Calculated change in volume per atom and distance to the site's neighbours of point defects in crystals that contain molybdenum

Using VASP 6.6.1 at the r2SCAN+rVV10 level, the change in volume per atom and distance to the site's neighbours were computed for 10 point defects in crystals that contain molybdenum, and the table below reports them.

| crystal | crystal structure | defect | change in volume (%) | mean distance to neighbours (Å) |
|---|---|---|---|---|
| TiMoTe4 | P-6m2 | 25% Sb, +1.5% biaxial strain in the (0001) plane | -2.496 | 2.732 |
| Nb2WMoSe8 | Pmm2 | Cl-doped, cell of 24 atoms | -0.583 | 2.576 |
| NbMoTe2Se2 | P-6m2 | Bi-doped, cell of 24 atoms | -0.157 | 2.901 |
| Mo4Te7Se | P3m1 | I-doped, cell of 36 atoms | 0.016 | 2.786 |
| ZrMoS4 | P-6m2 | 6.25% As | 0.061 | 2.727 |
| Mo4Te5S3 | Cm | Sb-doped, cell of 24 atoms | 0.139 | 2.741 |
| MoSeS | P3m1 | 25% Br | 0.984 | 2.695 |
| TiMo3S8 | P-6m2 | 16.7% Nb | 1.053 | 2.450 |
| TaWMo2P4 | Pmm2 | 25% As, −0.8% biaxial strain in the (001) plane | 2.067 | 2.539 |
| ReMoO6 | P4mm | 16.7% F | 2.110 | 1.940 |

Across the table, crystals with a larger distance to the site's neighbours mostly have a smaller change in volume per atom, although the link is not strict. The tendency does not hold for Sb-doped Mo4Te5S3 and Cl-doped Nb2WMoSe8. Here the crystal with the larger distance to the site's neighbours is Sb-doped Mo4Te5S3 (2.741 Å against 2.576 Å), but the change in volume per atom of Sb-doped Mo4Te5S3 (0.139 %) is larger than that of Cl-doped Nb2WMoSe8 (-0.583 %). Of the crystals in the table, ReMoO6 with 16.7% F has the largest change in volume per atom, at 2.110 %, and TiMoTe4 with 25% Sb the smallest change in volume per atom, at -2.496 %. Although the distance to the site's neighbours of TiMoTe4 with 25% Sb (2.732 Å) is close to that of ZrMoS4 with 6.25% As (2.727 Å), their change in volume per atom differs clearly, at -2.496 % against 0.061 %.